What you see in the table are the lattice parameter a, formation energy and net spin moment per atom of 13 crystals of space group Im-3, calculated with PBE+U using VASP. Unlike the other columns, the mean atomic mass is fixed by the formula alone.

<table>
<tr><th>crystal</th><th>mean atomic mass (u)</th><th>a (Å)</th><th>formation energy (eV/atom)</th><th>net moment per atom (μB)</th></tr>
<tr><td>YCr3Co4O12</td><td>33.6</td><td>7.240</td><td>-1.85</td><td>0.5</td></tr>
<tr><td>Mn4Ni3AuO12</td><td>39.2</td><td>7.382</td><td>-1.31</td><td>0.8</td></tr>
<tr><td>Mn3CdRu4O12</td><td>43.7</td><td>7.593</td><td>-1.55</td><td>0.3</td></tr>
<tr><td>GdRe4P12</td><td>74.9</td><td>8.223</td><td>-0.32</td><td>0.4</td></tr>
<tr><td>MgCr7O12</td><td>29.0</td><td>7.443</td><td>-2.15</td><td>1.0</td></tr>
<tr><td>CaCr7O12</td><td>29.8</td><td>7.471</td><td>-2.28</td><td>1.0</td></tr>
<tr><td>SrMn4Ni3O12</td><td>33.8</td><td>7.402</td><td>-1.75</td><td>0.9</td></tr>
<tr><td>SrCr7O12</td><td>32.2</td><td>7.504</td><td>-2.28</td><td>1.0</td></tr>
<tr><td>LaCo3Rh4O12</td><td>46.0</td><td>7.521</td><td>-1.57</td><td>0.1</td></tr>
<tr><td>YMn7O12</td><td>33.3</td><td>7.532</td><td>-2.23</td><td>1.4</td></tr>
<tr><td>BaMn4Fe3O12</td><td>35.8</td><td>7.581</td><td>-1.88</td><td>0.0</td></tr>
<tr><td>CaCo3Sn4O12</td><td>44.2</td><td>7.809</td><td>-1.94</td><td>0.1</td></tr>
<tr><td>CaMn3Si4O12</td><td>25.5</td><td>7.128</td><td>-2.72</td><td>0.2</td></tr>
</table>

Of all the crystals here, GdRe4P12 has the largest lattice parameter a, at 8.223 Å, and CaMn3Si4O12 has the smallest, at 7.128 Å. As a rough pattern, crystals with a larger lattice parameter a also tend to have a higher mean atomic mass, though not every pair follows it.

Not every pair fits. For SrCr7O12 the lattice parameter a is 7.504 Å and for Mn4Ni3AuO12 it is 7.382 Å, so SrCr7O12 is ahead there. Its mean atomic mass, however, is lower: 32.2 u for SrCr7O12, 39.2 u for Mn4Ni3AuO12. MgCr7O12 and YCr3Co4O12 break the pattern too. MgCr7O12 has the larger lattice parameter a of the two (7.443 Å against 7.240 Å), but its mean atomic mass of 29.0 u is lower than the 33.6 u of YCr3Co4O12.